Listed below are 9 point defects in crystals that contain aluminium together with their distance to the site's neighbours, change in volume per atom and density of states near the Fermi level. All values were calculated with PBEsol using VASP 6.6.1.

| crystal | crystal structure | defect | mean distance to neighbours (Å) | change in volume (%) | DOS within 0.4 eV of the Fermi level (states/eV per atom) |
|---|---|---|---|---|---|
| AlGa2AsN2 | P3m1 | Cd-doped, cell of 24 atoms | 2.2477 | 3.14 | 0.09 |
| AlB3Sb2P2 | Cmm2 | Se-doped, cell of 32 atoms | 2.4494 | 2.10 | 0.13 |
| AlInSbP | R3m | 25% Ge | 2.5465 | -3.53 | 0.14 |
| Al3Pt5 | Pbam | Zn-doped, cell of 32 atoms | 2.7319 | -0.16 | 0.24 |
| AlCu | P4/mmm | Co-doped, +1.5% biaxial strain in the (001) plane, cell of 32 atoms | 2.6926 | -1.72 | 0.26 |
| Al4Ag3 | R3m | Hg-doped, cell of 28 atoms | 2.8949 | 1.21 | 0.28 |
| ZnAl6Pd | Pmmm | 25% Au | 2.7736 | 0.80 | 0.34 |
| Ti2AlC | P6_3/mmc | 25% Zn | 2.9400 | -0.39 | 0.48 |
| AlNi | R-3m | 12.5% Co | 2.5840 | -0.26 | 0.54 |

The highest density of states near the Fermi level in the table is found for AlNi with 12.5% Co (0.54 states/eV per atom), the lowest for Cd-doped AlGa2AsN2 (0.09 states/eV per atom). When the crystals are compared by density of states near the Fermi level, those with the higher values are mostly found to have a larger distance to the site's neighbours too. An exception is found for AlNi with 12.5% Co and Hg-doped Al4Ag3: the density of states near the Fermi level of AlNi with 12.5% Co is higher (0.54 states/eV per atom against 0.28 states/eV per atom), yet its distance to the site's neighbours is smaller (2.5840 Å against 2.8949 Å).